**Effective electron mass, effective hole mass and band gap in a set of crystals that contain aluminium**

This section reports calculated effective electron mass, effective hole mass and band gap for 6 crystals that contain aluminium. All values come from AM05 calculations carried out in VASP. The crystal structures were relaxed beforehand with PBEsol, a different method from the one used for the values here.

```
crystal	structure	electron mass (mₑ)	hole mass (mₑ)	band gap (eV)
AlGa4As3P2	I-4m2	0.082	0.17	1.3
AlInB2P4	Amm2	0.500	0.27	0.3
Al2TlAgF8	I4/mmm	1.552	1.24	3.0
AlGa2InO6	R3	0.259	1.57	2.7
AlBiO3	R3c	0.413	1.61	2.9
Al2GaF9	P4/mmm	0.668	2.62	5.1
```

The largest band gap in the table belongs to Al2GaF9 (5.1 eV). The smallest band gap belongs to AlInB2P4 (0.3 eV). As a rule, though not without exceptions, the crystals with a larger effective hole mass are also those with a larger band gap. One departure from the trend involves AlInB2P4 and AlGa4As3P2. The effective hole mass is 0.27 mₑ for AlInB2P4 and 0.17 mₑ for AlGa4As3P2, whereas the band gap is 0.3 eV and 1.3 eV respectively, so the band gap of AlInB2P4 is smaller despite its larger effective hole mass.